The rows hold 7 crystals that contain oxygen. Their band gaps are calculated values, obtained with LDA+U in VASP. The structures were relaxed beforehand with rVV10. The mean atomic mass was not computed. It is read off the chemical formula.

```
crystal          band gap (eV)  mean atomic mass (u)
Cd3Sn5O8 (P4mm)          0.000                 66.17
Cu3Sn5O8 (P4mm)          0.000                 57.01
ReMoO6 (P2_1/m)          0.000                 47.27
Ge3Sn5O8 (Cm)            0.802                 58.71
FeClO (Pmmn)             0.851                 35.76
WMoO6 (P2_1/m)           1.180                 46.97
CrW2MoO12 (Cm)           1.221                 44.23
```

ReMoO6 and WMoO6 have nearly the same mean atomic mass, 47.27 u and 46.97 u. Their band gap differs clearly, 0.000 eV against 1.180 eV. Where the mean atomic mass is higher, the band gap is mostly smaller. One exception is Ge3Sn5O8. Its mean atomic mass is higher than that of ReMoO6, 58.71 u against 47.27 u. Yet its band gap is larger, 0.802 eV against 0.000 eV.